For 14 crystals of two elements, we calculated density of states near the Fermi level, density and mean nearest-neighbour distance with r2SCAN+SOC in the unnamed plane-wave code. The results are in the table. Mean atomic masses come from the formulas, not from the calculations.

```
crystal    structure  mean atomic mass (u)  DOS within 0.2 eV of the Fermi level (states/eV per atom)  density (g/cm³)  mean nearest-neighbour distance (Å)
CuPt8         I4/mmm                   180                                                       1.13           20.088                                 2.71
CuPt7          Fm-3m                   179                                                       1.16           19.941                                 2.76
LaIr5         P6/mmm                   183                                                       1.19           17.070                                 2.72
InAu5            R32                   183                                                       0.30           16.984                                 2.90
TaAs2         P6_222                   110                                                       0.50           10.955                                 2.79
TiMo8         I4/mmm                    91                                                       0.49            9.620                                 2.71
YRh2     cubic Laves                    98                                                       0.54            9.283                                 2.80
Cu2Sn         P4/nmm                    82                                                       0.31            8.682                                 2.57
InCu2         P4/nmm                    81                                                       0.36            8.646                                 2.57
LaPd2         P6/mmm                   117                                                       0.55            8.620                                 2.82
MoC         P6_3/mmc                    54                                                       0.33            8.605                                 2.19
AlCu5          P-62m                    57                                                       0.28            8.055                                 2.55
Ti2V            Cmcm                    49                                                       1.21            5.128                                 2.63
Al7Ag          Fm-3m                    37                                                       0.28            3.822                                 2.84
```

The density and the mean atomic mass mostly go together: a higher density usually means a higher mean atomic mass. TiMo8 and LaPd2 break the trend. With 9.620 g/cm³, the density of TiMo8 is higher than the 8.620 g/cm³ of LaPd2. The mean atomic mass of TiMo8 is lower, though: 91 u against 117 u. For LaPd2, the volume per atom is 22.6 Å³. For TiMo8, it is 15.6 Å³. Because density is mean atomic mass divided by volume per atom, this extra room makes LaPd2 the less dense one despite its heavier atoms. The same holds for CuPt7 and InAu5. CuPt7 has a higher density than InAu5 (19.941 g/cm³ and 16.984 g/cm³). Its mean atomic mass, however, is lower (179 u and 183 u). Although its atoms are heavier, InAu5 is less dense than CuPt7. Its volume per atom is 17.9 Å³, against 14.9 Å³ for CuPt7. Since density is mass per atom over volume per atom, this explains it. Compare LaPd2 and MoC. Their density is almost the same, 8.620 g/cm³ and 8.605 g/cm³, but the mean atomic mass differs: 117 u against 54 u.